### Computed density of states near the Fermi level and Fermi velocity for crystals that contain antimony

We calculated the density of states near the Fermi level and Fermi velocity of 11 crystals that contain antimony with LDA in FLEUR. The results are collected in the table. The structures used here had been relaxed with PBEsol in a previous step. Unlike the other columns, the mean atomic mass requires no calculation beyond the formula.

```
crystal     structure  DOS within 0.2 eV of the Fermi level (states/eV per atom)  mean atomic mass (u)  mean Fermi velocity (×10⁵ m/s)
Lu2BiSb          R-3m                                                      0.158                   170                           7.444
Li2InSb        P4/mmm                                                      0.290                    63                          10.274
GaSb            I-4m2                                                      0.392                    96                          11.984
CuSbTe2          P3m1                                                      0.448                   110                           4.126
MgNiSb   half-Heusler                                                      0.473                    68                           6.843
CuSbSe2          P3m1                                                      0.489                    86                           3.986
PbSb          WC type                                                      0.555                   164                          11.115
CuSbS2           P3m1                                                      0.612                    62                           3.860
MnPt2Sb       Heusler                                                      0.614                   142                           5.425
CrSb        NiAs type                                                      0.676                    87                           3.783
HoSb        rock salt                                                      8.837                   143                           0.328
```

- The Fermi velocity and the density of states near the Fermi level tend to run in opposite directions: a higher Fermi velocity usually comes with a lower density of states near the Fermi level.
- The tendency fails for PbSb and CuSbTe2. Although PbSb has the higher Fermi velocity, 11.115 ×10⁵ m/s against 4.126 ×10⁵ m/s, its density of states near the Fermi level of 0.555 states/eV per atom is higher than the 0.448 states/eV per atom of CuSbTe2.
- Along CuSbS2 3.860 ×10⁵ m/s, CuSbSe2 3.986 ×10⁵ m/s, CuSbTe2 4.126 ×10⁵ m/s, where a single element moves down its group, the Fermi velocity grows at each step.